## Substitution energy and gap between filled and empty levels in bismuth-doped crystals that contain oxygen

Calculations with r2SCAN+rVV10 in the unnamed plane-wave code give the substitution energy and gap between filled and empty levels of the 8 bismuth-doped crystals that contain oxygen shown in the table.

| crystal | crystal structure | defect | substitution energy (eV) | gap between filled and empty levels (eV) |
|---|---|---|---|---|
| PbO2 | Pbcn | Bi-doped, cell of 24 atoms | −0.536 | 0.00 |
| Ag3SeNO3 | R3c | Bi-doped, cell of 32 atoms | 1.317 | 0.00 |
| ZnGa2O4 | spinel | Bi-doped, cell of 28 atoms | 4.768 | 0.00 |
| TaNO | C2/m | Bi-doped, cell of 48 atoms | 7.591 | 1.68 |
| MoO3 | P2_1/m | Bi-doped, cell of 32 atoms | 7.635 | 1.21 |
| TiZnO3 | R3c | Bi-doped, cell of 40 atoms | 7.840 | 0.16 |
| Ta2O5 | C2/c | Bi-doped, cell of 28 atoms | 8.217 | 2.17 |
| SrTiO3 | R3m | Bi-doped, cell of 35 atoms | 9.232 | 0.40 |

The gap between filled and empty levels broadly follows the substitution energy: crystals whose substitution energy is higher mostly have a larger gap between filled and empty levels. Although the substitution energy of Bi-doped TiZnO3 is higher than that of Bi-doped TaNO (7.840 eV against 7.591 eV), its gap between filled and empty levels is smaller (0.16 eV against 1.68 eV).